I calculated the band gap and formation energy of 17 crystals that contain indium with PBE in ABINIT, and the table below lists the results. I took the mean atomic mass from the formula, not from the calculations.

<table>
<tr><th>crystal</th><th>structure</th><th>band gap (eV)</th><th>formation energy (eV/atom)</th><th>mean atomic mass (u)</th></tr>
<tr><td>InSbAsP</td><td>Pmm2</td><td>0.0</td><td>0.0193</td><td>85.6</td></tr>
<tr><td>ScAl3In4N8</td><td>Cm</td><td>1.0</td><td>-0.6048</td><td>43.6</td></tr>
<tr><td>GaIn2As2N</td><td>P3m1</td><td>0.0</td><td>-0.0442</td><td>77.2</td></tr>
<tr><td>AlInBN3</td><td>Cm</td><td>0.9</td><td>-0.4384</td><td>32.4</td></tr>
<tr><td>AlGaIn4As2P4</td><td>Cm</td><td>0.4</td><td>-0.3046</td><td>69.1</td></tr>
<tr><td>Y4Sc2AlInN8</td><td>P1</td><td>1.0</td><td>-1.3414</td><td>43.7</td></tr>
<tr><td>AlGaInAs3</td><td>Cm</td><td>0.2</td><td>-0.3343</td><td>72.7</td></tr>
<tr><td>Al2GaInO6</td><td>R32</td><td>2.8</td><td>-2.2220</td><td>33.5</td></tr>
<tr><td>Rb2InAuBr6</td><td>Fm-3m</td><td>0.0</td><td>-1.1076</td><td>96.2</td></tr>
<tr><td>LiInO2</td><td>R-3m</td><td>2.2</td><td>-1.6657</td><td>38.4</td></tr>
<tr><td>Ga2In4As3N3</td><td>Cm</td><td>0.0</td><td>0.0298</td><td>72.1</td></tr>
<tr><td>AlGa3In4N8</td><td>P-4</td><td>0.5</td><td>-0.2533</td><td>50.5</td></tr>
<tr><td>YInN2</td><td>R-3m</td><td>1.4</td><td>-0.7181</td><td>57.9</td></tr>
<tr><td>AlIn3O6</td><td>Cm</td><td>1.0</td><td>-1.7374</td><td>46.7</td></tr>
<tr><td>In3B5N8</td><td>C2</td><td>2.1</td><td>-0.3198</td><td>31.9</td></tr>
<tr><td>AlGaIn2S6</td><td>R3</td><td>0.7</td><td>-0.6246</td><td>51.9</td></tr>
<tr><td>GaInAsN</td><td>R3m</td><td>0.0</td><td>-0.0667</td><td>68.4</td></tr>
</table>

The mean atomic mass and the band gap tend to move in opposite directions in this table, although a few rows break the pattern. I note YInN2 as an exception. Against AlInBN3, it has the higher mean atomic mass (57.9 u against 32.4 u), while its band gap is larger (1.4 eV against 0.9 eV).

AlInBN3 and In3B5N8 have nearly the same mean atomic mass (32.4 u and 31.9 u), but clearly different band gaps (0.9 eV and 2.1 eV). Mean band gap: 2.0 eV over the 3 crystals that contain oxygen, 0.6 eV over all others.